**Crystals that contain iridium compared by formation energy, volume per atom and density of states near the Fermi level**

Take 18 crystals that contain iridium. Their formation energy, volume per atom and density of states near the Fermi level were worked out with SCAN in VASP, and that is what the table shows. Unlike the other columns, the mean atomic mass follows from the formula alone.

```json
[
  {"crystal": "TiAl5Ir", "structure": "P4/mmm", "formation energy (eV/atom)": -0.648, "volume per atom (Å³)": 15.969, "mean atomic mass (u)": 53.57, "DOS within 0.2 eV of the Fermi level (states/eV per atom)": 0.42},
  {"crystal": "Al3NiIrRu", "structure": "P3m1", "formation energy (eV/atom)": -0.993, "volume per atom (Å³)": 12.568, "mean atomic mass (u)": 72.15, "DOS within 0.2 eV of the Fermi level (states/eV per atom)": 0.42},
  {"crystal": "IrO2", "structure": "rutile", "formation energy (eV/atom)": -0.938, "volume per atom (Å³)": 10.587, "mean atomic mass (u)": 74.74, "DOS within 0.2 eV of the Fermi level (states/eV per atom)": 0.47},
  {"crystal": "IrS2", "structure": "rutile", "formation energy (eV/atom)": -0.272, "volume per atom (Å³)": 17.188, "mean atomic mass (u)": 85.45, "DOS within 0.2 eV of the Fermi level (states/eV per atom)": 0.80},
  {"crystal": "Hf2Al3Ir", "structure": "R-3m", "formation energy (eV/atom)": -0.821, "volume per atom (Å³)": 16.249, "mean atomic mass (u)": 105.02, "DOS within 0.2 eV of the Fermi level (states/eV per atom)": 0.54},
  {"crystal": "IrSe2", "structure": "rutile", "formation energy (eV/atom)": -0.073, "volume per atom (Å³)": 20.252, "mean atomic mass (u)": 116.72, "DOS within 0.2 eV of the Fermi level (states/eV per atom)": 1.07},
  {"crystal": "PdIrGe", "structure": "P4/nmm", "formation energy (eV/atom)": -0.292, "volume per atom (Å³)": 15.336, "mean atomic mass (u)": 123.76, "DOS within 0.2 eV of the Fermi level (states/eV per atom)": 0.58},
  {"crystal": "NiIr", "structure": "R-3m", "formation energy (eV/atom)": -0.024, "volume per atom (Å³)": 12.117, "mean atomic mass (u)": 125.46, "DOS within 0.2 eV of the Fermi level (states/eV per atom)": 1.17},
  {"crystal": "IrRu", "structure": "P4/mmm", "formation energy (eV/atom)": -0.082, "volume per atom (Å³)": 13.451, "mean atomic mass (u)": 146.64, "DOS within 0.2 eV of the Fermi level (states/eV per atom)": 0.80},
  {"crystal": "IrRu", "structure": "R-3m", "formation energy (eV/atom)": -0.043, "volume per atom (Å³)": 13.368, "mean atomic mass (u)": 146.64, "DOS within 0.2 eV of the Fermi level (states/eV per atom)": 0.81},
  {"crystal": "AgIr", "structure": "WC type", "formation energy (eV/atom)": 0.429, "volume per atom (Å³)": 15.155, "mean atomic mass (u)": 150.05, "DOS within 0.2 eV of the Fermi level (states/eV per atom)": 0.99},
  {"crystal": "VIr3", "structure": "Cu3Au type", "formation energy (eV/atom)": -0.651, "volume per atom (Å³)": 13.284, "mean atomic mass (u)": 156.90, "DOS within 0.2 eV of the Fermi level (states/eV per atom)": 0.46},
  {"crystal": "TaCuIr2", "structure": "P4/mmm", "formation energy (eV/atom)": -0.483, "volume per atom (Å³)": 13.934, "mean atomic mass (u)": 157.23, "DOS within 0.2 eV of the Fermi level (states/eV per atom)": 0.21},
  {"crystal": "PtIrWMo", "structure": "Pmm2", "formation energy (eV/atom)": -0.436, "volume per atom (Å³)": 14.510, "mean atomic mass (u)": 166.77, "DOS within 0.2 eV of the Fermi level (states/eV per atom)": 0.43},
  {"crystal": "ZrIr3", "structure": "Cu3Au type", "formation energy (eV/atom)": -0.858, "volume per atom (Å³)": 14.970, "mean atomic mass (u)": 166.97, "DOS within 0.2 eV of the Fermi level (states/eV per atom)": 0.61},
  {"crystal": "NbIr3", "structure": "Cu3Au type", "formation energy (eV/atom)": -0.760, "volume per atom (Å³)": 14.312, "mean atomic mass (u)": 167.39, "DOS within 0.2 eV of the Fermi level (states/eV per atom)": 0.33},
  {"crystal": "PtIr", "structure": "R-3m", "formation energy (eV/atom)": 0.102, "volume per atom (Å³)": 14.180, "mean atomic mass (u)": 193.65, "DOS within 0.2 eV of the Fermi level (states/eV per atom)": 1.13},
  {"crystal": "AuIr", "structure": "CsCl type", "formation energy (eV/atom)": 0.713, "volume per atom (Å³)": 15.299, "mean atomic mass (u)": 194.59, "DOS within 0.2 eV of the Fermi level (states/eV per atom)": 1.42}
]
```

The density of states near the Fermi level and the formation energy go the same way on the whole, in that the higher the one, the higher the other, as a rule rather than without fail. The tendency does not hold for every pair. IrO2 has the higher density of states near the Fermi level (0.47 states/eV per atom against 0.21 states/eV per atom for TaCuIr2), yet its formation energy of −0.938 eV/atom is lower than that of TaCuIr2, at −0.483 eV/atom.